### Computed maximum atomic spin moment and work function of sheets that contain vanadium

We calculated the maximum atomic spin moment and work function of 11 sheets that contain vanadium with PBE, using GPAW, and the results are collected in the table.

| crystal | max. spin moment of an atom (μB) | work function (eV) |
|---|---|---|
| VRhSn2Te6 | 1.853 | 4.8 |
| VSbTe4 | 1.279 | 5.1 |
| TaVSe2S2 | 1.173 | 5.1 |
| VSbSe4 | 1.136 | 5.4 |
| TaNb2VS8 | 1.203 | 5.5 |
| VMo2S6 | 0.352 | 5.6 |
| VSbS4 | 0.435 | 5.7 |
| ZrHfV2S8 | 1.029 | 5.9 |
| V2WS6 | 0.256 | 5.9 |
| Hf2VS6 | 1.006 | 6.0 |
| VMoS4 | 0.594 | 6.0 |

If we separate out the 8 crystals that contain sulfur, their mean work function is 5.7 eV, against 5.1 eV for the rest. There is an inverse tendency here: a larger work function usually comes with a smaller maximum atomic spin moment. Hf2VS6 does not fit this tendency: its work function is larger than that of VMo2S6 (6.0 eV against 5.6 eV), yet its maximum atomic spin moment is larger (1.006 μB against 0.352 μB).